Calculated with HSE06 in the unnamed plane-wave code, the lattice parameter a, shear modulus, elastic constant C11 and elastic constant C12 of 8 crystals of space group I-4m2 are collected in the table below.

```
crystal    a (Å)  shear modulus (GPa)  C11 (GPa)  C12 (GPa)
Mg2Cd3Te5  4.618                   14         62       21.9
Mg2Cd3Se5  4.298                   17         78       29.2
BaMgGa3    4.553                   35         80       28.8
BaMgAl3    4.609                   38         83       27.5
Mg2Cd3S5   4.105                   20         92       34.7
SrCuAuGe2  4.396                   42        143       23.8
SrCuPdGe2  4.380                   37        145       30.5
Ga2CuPS2   3.791                   42        153       33.1
```

- Down one group of the periodic table, the series Mg2Cd3S5 20 GPa, Mg2Cd3Se5 17 GPa, Mg2Cd3Te5 14 GPa shows a shear modulus that decreases at each step.
- The elastic constant C11 and the shear modulus tend to rise together: crystals with a higher elastic constant C11 mostly show a higher shear modulus.
- An exception is Mg2Cd3S5 against BaMgGa3: Mg2Cd3S5 has the higher elastic constant C11 of the two (92 GPa against 80 GPa), yet its shear modulus of 20 GPa is lower than that of BaMgGa3 (35 GPa).